**Minimum direct gaps of crystals of space group P3m1**

I ran PW91 calculations in FLEUR for 9 crystals of space group P3m1, and the table gives the resulting minimum direct gaps. I used structures that had been relaxed beforehand with PBEsol. Unlike the other columns, the mean atomic mass came from the formula alone.

\begin{tabular}{lrr}
\hline
crystal & mean atomic mass (u) & minimum direct gap (eV) \\
\hline
MgZnCd2O4 & 47.3 & 0.20 \\
MgGeN2 & 31.2 & 0.26 \\
Al3GaSb4 & 79.7 & 0.45 \\
HgPbS2 & 118.0 & 0.90 \\
InAlN2 & 42.5 & 1.00 \\
ScGa2InN4 & 44.4 & 1.18 \\
MgSiN2 & 20.1 & 1.62 \\
GaAlN2 & 31.2 & 2.88 \\
AlBN2 & 16.5 & 5.07 \\
\hline
\end{tabular}

The mean atomic mass and the minimum direct gap tended to move in opposite directions: where the mean atomic mass was higher, the minimum direct gap was mostly smaller. ScGa2InN4 and MgGeN2 did not fit this. The mean atomic mass of ScGa2InN4 was higher (44.4 u against 31.2 u), but its minimum direct gap was larger, 1.18 eV against 0.26 eV. The comparison of HgPbS2 with MgZnCd2O4 was one more case that did not follow the trend. The mean atomic mass was higher for HgPbS2, at 118.0 u compared with 47.3 u for MgZnCd2O4, yet the minimum direct gap of HgPbS2 was larger, at 0.90 eV compared with 0.20 eV. The minimum direct gap ranged from 0.20 eV for MgZnCd2O4 up to 5.07 eV for AlBN2. Taking only the 4 crystals that contain aluminium, I got a mean minimum direct gap of 2.35 eV. The others gave a mean of 0.83 eV.